**Computed minimum direct gap and effective hole mass for crystals of three elements**

The minimum direct gap and effective hole mass in this table came from MS2 calculations run in GPAW 26.7.0, one for each of the 9 crystals of three elements. Before any of this, the crystal structures had been relaxed with r2SCAN.

```
crystal  structure  minimum direct gap (eV)  hole mass (mₑ)
CdSnTe2        R3m                    1.146             0.4
LiGaSe2      I-42d                    2.692             0.5
Na2HgI4        I-4                    2.701             1.0
SnSiO4        P321                    2.707             1.5
LiInO2    I4_1/amd                    2.819             0.9
LaTaO4       P-4m2                    2.874             8.7
HfSiO4       P-4m2                    2.995             3.5
YTaO4        P-4m2                    3.015             1.4
RbClO3         R3m                    5.757             3.7
```

Crystals whose minimum direct gap was larger usually had an effective hole mass that was larger as well, with some exceptions. One exception was YTaO4 against LaTaO4. YTaO4 had the larger minimum direct gap (3.015 eV against 2.874 eV), yet its effective hole mass was smaller, 1.4 mₑ against 8.7 mₑ.